**Band gap, mean nearest-neighbour distance and longitudinal speed of sound across crystals of space group P3m1 that contain arsenic**

For 15 crystals of space group P3m1 that contain arsenic, band gap, mean nearest-neighbour distance and longitudinal speed of sound were calculated with r2SCAN in the unnamed plane-wave code and are tabulated below.

| crystal | band gap (eV) | mean nearest-neighbour distance (Å) | longitudinal speed of sound (km/s) |
|---|---|---|---|
| Y3Sc2InAs6 | 0.000 | 2.8208 | 5.14 |
| In6SbAs5 | 0.000 | 2.6568 | 4.02 |
| In4SbAs2P | 0.000 | 2.6419 | 4.09 |
| GaIn5SbAs5 | 0.000 | 2.6193 | 4.08 |
| In3AsP2 | 0.611 | 2.5709 | 4.64 |
| Al2InBiAs2 | 0.000 | 2.5691 | 4.09 |
| Al2InSbAs2 | 0.157 | 2.5494 | 4.79 |
| Ga2InSbAs2 | 0.000 | 2.5371 | 4.37 |
| Al6Sb3As2P | 0.816 | 2.5123 | 5.51 |
| GaInAs2 | 0.174 | 2.5060 | 4.46 |
| Al2GaBiAs2 | 0.000 | 2.5034 | 4.56 |
| Al6SbAs5 | 0.869 | 2.4717 | 5.79 |
| Al4SbAs2P | 0.984 | 2.4586 | 5.95 |
| Ga4SbAs2P | 0.000 | 2.4499 | 4.94 |
| AlB2SbAs2 | 0.521 | 2.2117 | 6.30 |

AlB2SbAs2 has the highest longitudinal speed of sound (6.30 km/s), In6SbAs5 the lowest (4.02 km/s). Band gap and longitudinal speed of sound tend to increase together across the table. Counter to this, the longitudinal speed of sound of GaInAs2 (4.46 km/s) is lower than that of Y3Sc2InAs6 (5.14 km/s), although GaInAs2 has the larger band gap (0.174 eV against 0.000 eV). Replacing one element by its heavier group neighbours lowers the longitudinal speed of sound each time: Al4SbAs2P 5.95 km/s, Ga4SbAs2P 4.94 km/s, In4SbAs2P 4.09 km/s.